# Lattice parameter c, density and formation energy of crystals of the CdI2 type

Take 11 crystals of the CdI2 type. Their lattice parameter c, density and formation energy were worked out with r2SCAN in VASP 6.6.1, and that is what the table shows.

\begin{tabular}{lrrr}
\hline
crystal & c (Å) & density (g/cm³) & formation energy (eV/atom) \\
\hline
Hf2O & 5.14 & 13.625 & -1.92 \\
BaGe2 & 5.37 & 5.607 & -0.61 \\
SrPb2 & 5.26 & 7.918 & -0.53 \\
TaMo2 & 2.80 & 12.594 & -0.11 \\
Al2Cu & 6.20 & 4.562 & -0.10 \\
Co2Ni & 6.06 & 9.202 & 0.00 \\
WMo2 & 2.73 & 13.243 & 0.00 \\
Fe2Ni & 6.20 & 8.204 & 0.02 \\
NiIr2 & 6.34 & 18.572 & 0.04 \\
Ga2Pb & 6.27 & 8.114 & 0.15 \\
Ta2Nb & 7.29 & 13.485 & 0.28 \\
\hline
\end{tabular}

Ta2Nb comes out with the largest lattice parameter c in the table, 7.29 Å, while WMo2 has the smallest, 2.73 Å. The lattice parameter c and the formation energy go the same way on the whole, in that the larger the one, the higher the other, as a rule rather than without fail. An exception is BaGe2: its lattice parameter c is larger than that of WMo2 (5.37 Å against 2.73 Å), yet its formation energy is lower (-0.61 eV/atom against 0.00 eV/atom).